I calculated the distance to the site's neighbours, maximum gap near the Fermi level and change in volume per atom of 9 point defects in crystals that contain copper with r2SCAN, using the unnamed plane-wave code, and the table lists the results.

```
crystal     crystal structure                      defect  mean distance to neighbours (Å)  max. gap near the Fermi level (eV)  change in volume (%)
Cu2ZnSnSe4                I-4  Ir-doped, cell of 32 atoms                             2.40                               0.218                 −2.08
GaCuHg2S4                 I-4  Al-doped, cell of 32 atoms                             2.31                               0.296                 −0.61
ZnCu2GeTe4                I-4  Cd-doped, cell of 32 atoms                             2.79                               0.325                  1.46
CuAg2PSe4                 I-4  Si-doped, cell of 40 atoms                             2.29                               0.680                 −0.01
ZnCu2GeS4              Pmn2_1  As-doped, cell of 32 atoms                             2.35                               0.732                  0.97
Cu2S                 P4_32_12                     6.25% P                             2.27                               0.786                  0.06
AlGaCu2S4               I-42m                      25% Zn                             2.34                               0.853                  3.98
ZnCu2SiS4              Pmn2_1  Sb-doped, cell of 32 atoms                             2.52                               1.108                  3.42
Mg2InCuS4               I-42m  Cd-doped, cell of 32 atoms                             2.54                               1.206                  3.27
```

The largest maximum gap near the Fermi level in the table belongs to Cd-doped Mg2InCuS4 (1.206 eV), the smallest to Ir-doped Cu2ZnSnSe4 (0.218 eV). A larger change in volume per atom mostly goes with a larger maximum gap near the Fermi level in this table. Compare Cd-doped ZnCu2GeTe4 and Cu2S with 6.25% P. Although the change in volume per atom of Cd-doped ZnCu2GeTe4 (1.46 %) is larger than that of Cu2S with 6.25% P (0.06 %), the maximum gap near the Fermi level of Cd-doped ZnCu2GeTe4 (0.325 eV) is smaller than that of Cu2S with 6.25% P (0.786 eV). Likewise, AlGaCu2S4 with 25% Zn runs against the tendency when set beside Cd-doped Mg2InCuS4: its change in volume per atom is larger (3.98 % against 3.27 %), while its maximum gap near the Fermi level is smaller (0.853 eV against 1.206 eV). I compared the 6 crystals that contain sulfur with the remainder. Their mean maximum gap near the Fermi level is 0.830 eV, that of the others 0.408 eV.